Crystals of two elements: formation energy and volume per atom

SevenNet-l3i5 calculations in SevenNet gave the formation energy and volume per atom listed here for 18 crystals of two elements.

```
crystal,formation energy (eV/atom),volume per atom (Å³)
Hf3O (P6_322),-1.372,17.5
KO (P-62m),-1.047,18.9
Si3N4 (Fd-3m),-0.989,8.4
SbO2 (fluorite),-0.988,12.3
TiB (Pnma),-0.867,10.7
CdS (P6_3mc),-0.646,26.2
NbSi2 (Cmcm),-0.492,15.2
Al5Ru (I4/mcm),-0.409,16.8
Ir4W (I4/m),-0.248,14.8
CuSe (rock salt),-0.058,16.8
WMo2 (I4/mmm),-0.036,16.0
CuTe (zinc blende),-0.032,25.1
SbAs3 (R-3m),-0.003,25.2
Co3N (P6_322),0.014,9.9
CoRu (P3m1),0.109,12.6
SiSn (zinc blende),0.156,27.9
FeMo (R-3m),0.240,13.7
Ga4N (Pm-3m),0.273,15.3
```

The volume per atom is largest for SiSn, at 27.9 Å³, and smallest for Si3N4, at 8.4 Å³. Sorting by volume per atom gives no clear order in formation energy.

For the 3 crystals that contain nitrogen, the volume per atom averages 11.2 Å³. For the others it averages 18.0 Å³. NbSi2 and Ga4N have nearly the same volume per atom (15.2 Å³, 15.3 Å³) but clearly different formation energies (-0.492 eV/atom, 0.273 eV/atom).